Crystals with the half-Heusler structure: elastic constant C12 and entropy at 298 K

Calculations with PET-OMAD-S in UPET 0.3.1 supplied the elastic constant C12 and entropy at 298 K shown for the 14 crystals with the half-Heusler structure in this table.

| crystal | C12 (GPa) | entropy at 298 K (J/(K·mol of atoms)) |
|---|---|---|
| LiMgP | 25 | 21.90 |
| LiCdBi | 29 | 44.18 |
| NaLiS | 30 | 28.62 |
| LiAlSn | 30 | 30.58 |
| LiAlGe | 33 | 25.13 |
| LiAlSi | 37 | 20.60 |
| LiGaSi | 38 | 25.33 |
| MgAgBi | 48 | 44.59 |
| TiNiSb | 95 | 32.84 |
| HfNiSi | 97 | 27.23 |
| VFeSb | 103 | 28.12 |
| ZrPdGe | 109 | 33.10 |
| TiPtSn | 113 | 33.94 |
| VCoSi | 128 | 20.20 |

At 44.59 J/(K·mol of atoms), the entropy at 298 K of MgAgBi is the highest listed, whereas that of VCoSi, at 20.20 J/(K·mol of atoms), is the lowest. Whatever the elastic constant C12, the entropy at 298 K varies without any evident dependence on it in this set. Averaged over the 4 crystals that contain silicon, the entropy at 298 K is 23.34 J/(K·mol of atoms), against 32.30 J/(K·mol of atoms) for the rest.